The table lists the net spin moment per atom, Fermi velocity and degree of spin polarisation near the Fermi level of 8 crystals of two elements, calculated with PBE in FLEUR MaX-R8.1. The geometries come from a prior relaxation with PBEsol.

| crystal | net moment per atom (μB) | mean Fermi velocity (×10⁵ m/s) | degree of spin polarisation (%) |
|---|---|---|---|
| GaFe3 (Cu3Au type) | 1.7 | 2.714 | 16 |
| FeNi3 (Cmmm) | 1.1 | 2.847 | 68 |
| CoAg2 (CdI2 type) | 0.6 | 4.015 | 65 |
| NiPd (P4/mmm) | 0.5 | 2.929 | 74 |
| NiRh (R-3m) | 0.5 | 3.212 | 21 |
| NiCl (rock salt) | 0.5 | 3.252 | 89 |
| CoCu3 (R-3m) | 0.4 | 4.502 | 47 |
| NiCu3 (R-3m) | 0.0 | 5.476 | 9 |

The Fermi velocity ranges from 2.714 ×10⁵ m/s for GaFe3 to 5.476 ×10⁵ m/s for NiCu3. A larger net spin moment per atom tends to come with a lower Fermi velocity. CoAg2 and NiPd go against this. CoAg2 has the larger net spin moment per atom (0.6 μB against 0.5 μB), yet its Fermi velocity, 4.015 ×10⁵ m/s, is higher than that of NiPd, 2.929 ×10⁵ m/s.